This table contains calculated values of maximum atomic orbital moment, density of states near the Fermi level and net spin moment per atom for 8 crystals that contain oxygen. The calculations used PBEsol+SOC and were carried out in VASP. Atomic positions and cell parameters were taken from a preceding PBEsol relaxation.

```
crystal                    max. orbital moment of an atom (μB)  DOS within 0.2 eV of the Fermi level (states/eV per atom)  net moment per atom (μB)
VO2 (rutile)                                             0.021                                                      0.503                      0.33
CaCo2O6 (P-31m)                                          0.025                                                      0.556                      0.44
TiCrO3 (R3c)                                             0.031                                                      0.515                      0.00
MoO2 (P4_2/mnm)                                          0.064                                                      0.560                      0.61
SrReTeO6 (P312)                                          0.157                                                      0.427                      0.10
CoO (rock salt)                                          0.175                                                      1.985                      1.32
Nd2NiO4 (I4/mmm)                                         2.085                                                      1.605                      0.74
NdCuO3 (cubic perovskite)                                2.573                                                      1.275                      0.56
```

The data show a tendency for a higher density of states near the Fermi level to go with a larger net spin moment per atom. Compare TiCrO3 (density of states near the Fermi level 0.515 states/eV per atom, net spin moment per atom 0.00 μB) with VO2 (density of states near the Fermi level 0.503 states/eV per atom, net spin moment per atom 0.33 μB). Here the crystal with the higher density of states near the Fermi level has the smaller net spin moment per atom. Net spin moment per atom ranges from 0.00 μB for TiCrO3 to 1.32 μB for CoO.